For 13 crystals that contain titanium, basal-plane product of resistivity and mean free path, net spin moment per atom and basal-plane Drude plasma energy were computed using PBE in VASP, and the results are collected below. Mean atomic mass follows from the chemical formula alone and is given for comparison.

| crystal | structure | mean atomic mass (u) | basal-plane product of resistivity and mean free path (×10⁻¹⁶ Ω m²) | net moment per atom (μB) | basal-plane Drude plasma energy (eV) |
|---|---|---|---|---|---|
| TiMo | P4/mmm | 71.9 | 5.59 | 0.1 | 7.0 |
| TiTaAg2 | P4/mmm | 111.1 | 6.28 | 0.2 | 6.4 |
| Ti2CrN3 | P-3m1 | 31.6 | 7.74 | 0.4 | 5.6 |
| TiAlCoAg | P4mm | 60.4 | 9.32 | 0.2 | 4.5 |
| TiMoN2 | P-6m2 | 43.0 | 9.50 | 0.0 | 3.9 |
| TiAl2Co | P4/mmm | 40.2 | 9.85 | 0.0 | 4.3 |
| TiCrC | P3m1 | 37.3 | 11.93 | 0.2 | 2.9 |
| TiGa2 | P6/mmm | 62.4 | 14.21 | 0.1 | 3.7 |
| TiAl5 | P-62m | 30.5 | 14.40 | 0.3 | 4.6 |
| Ti2CrCN2 | P3m1 | 31.3 | 17.27 | 0.3 | 4.1 |
| Ti2Ag | P6_3/mmc | 67.9 | 20.13 | 0.6 | 2.3 |
| NaTiS2 | R-3m | 33.7 | 20.34 | 0.2 | 2.7 |
| TiVCN | P3m1 | 31.2 | 24.68 | 0.2 | 2.6 |

In general, the basal-plane Drude plasma energy falls as the basal-plane product of resistivity and mean free path rises, with a few departures. Compare TiAl5 with TiMoN2. The basal-plane product of resistivity and mean free path of TiAl5 is 14.40 ×10⁻¹⁶ Ω m², that of TiMoN2 9.50 ×10⁻¹⁶ Ω m², and yet the basal-plane Drude plasma energy of TiAl5 (4.6 eV) is higher than that of TiMoN2 (3.9 eV). Likewise for Ti2CrCN2 against TiCrC: the basal-plane product of resistivity and mean free path of Ti2CrCN2 is larger, 17.27 ×10⁻¹⁶ Ω m² against 11.93 ×10⁻¹⁶ Ω m², yet its basal-plane Drude plasma energy is higher, 4.1 eV against 2.9 eV. Splitting the table, the 3 crystals that contain carbon give a mean basal-plane product of resistivity and mean free path of 17.96 ×10⁻¹⁶ Ω m², and the remaining ones 11.74 ×10⁻¹⁶ Ω m².